# Table of films that contain gallium with work function, band gap and surface energy

12 films that contain gallium, each with its work function, band gap and surface energy. The numbers come from my PBE calculations in CP2K.

| crystal | crystal structure | film | work function (eV) | band gap (eV) | surface energy (J/m²) |
|---|---|---|---|---|---|
| V4GaS8(001) | F-43m | 14.6 Å | 5.196 | 0.0 | 0.31 |
| GaSe(11-20) | NiAs type | 9.6 Å | 5.025 | 0.0 | 0.33 |
| GaCo(110) | CsCl type | 6.1 Å | 4.723 | 0.0 | 1.50 |
| Ti2AlGa(110) | Pmmm | 6.9 Å | 4.358 | 0.0 | 1.61 |
| Nb3Ga2(100) | P4/mbm | 3.5 Å | 4.314 | 0.0 | 2.28 |
| GaSn(10-10) | NiAs type | 7.6 Å | 4.047 | 0.0 | 0.40 |
| Al3Ga2(010) | C2/m | 10.3 Å | 4.003 | 0.0 | 0.75 |
| ZnGa8Pt(010) | C222 | 5.8 Å | 3.962 | 0.0 | 0.58 |
| Sc2Ta2GaAs(110) | F222 | 4.5 Å | 3.839 | 0.0 | 1.54 |
| LaGa2(11-20) | P6/mmm | 10.7 Å | 3.816 | 0.0 | 1.18 |
| SrZrGaSb(010) | Amm2 | 8.4 Å | 3.511 | 0.0 | 1.02 |
| La3Ga(111) | Cu3Au type | 11.4 Å | 2.983 | 0.0 | 0.70 |

Sorting by work function gives no clear order in the surface energy. The surface energy is highest for Nb3Ga2(100), with 2.28 J/m², and lowest for V4GaS8(001), with 0.31 J/m².